Calculated elastic constant C33 and Poisson's ratio of crystals of space group P4mm that contain selenium

For 6 crystals of space group P4mm that contain selenium, elastic constant C33 and Poisson's ratio were computed with GPAW 26.7.0 at the PBEsol level and are collected below.

```
crystal     C33 (GPa)  Poisson's ratio
Na2Zn2SeC       34.46            0.186
NaLiCu2Se2      34.63            0.284
K2Ag2TeSe       44.14            0.297
Na2Ag2TeSe      57.77            0.320
NaLiAg2Se2      63.87            0.347
Li2Ag2TeSe      65.03            0.338
```

In general, elastic constant C33 and Poisson's ratio rise together in this set. An exception is Li2Ag2TeSe, whose elastic constant C33 of 65.03 GPa exceeds that of NaLiAg2Se2 (63.87 GPa), yet whose Poisson's ratio (0.338) is lower than that of NaLiAg2Se2 (0.347). Na2Zn2SeC and NaLiCu2Se2 have nearly equal elastic constants C33 (34.46 GPa and 34.63 GPa) but clearly different Poisson's ratios (0.186 and 0.284).